The table lists the densities of states near the Fermi level of 8 crystals that contain aluminium, which we calculate with WC in PySCF 2.15.1. We use crystal structures that were previously relaxed with PBE. We take the mean atomic mass from the formula, so it does not depend on the calculations.

```
crystal              DOS within 0.2 eV of the Fermi level (states/eV per atom)  mean atomic mass (u)
AlPt (CsCl type)                                                          0.35                 111.0
TaAl (WC type)                                                            0.50                 104.0
Al3PtIr (P3m1)                                                            0.35                  93.6
AlCuTe2 (R-3m)                                                            0.47                  86.4
ErAl2 (cubic Laves)                                                       2.74                  73.7
AlInSbP (P3m1)                                                            0.09                  73.6
AlAg (I4_1/amd)                                                           0.35                  67.4
YAl2 (cubic Laves)                                                        0.60                  47.6
```

ErAl2 has the highest density of states near the Fermi level in the table (2.74 states/eV per atom), and AlInSbP has the lowest density of states near the Fermi level (0.09 states/eV per atom). No consistent trend links the density of states near the Fermi level to the mean atomic mass among the crystals listed.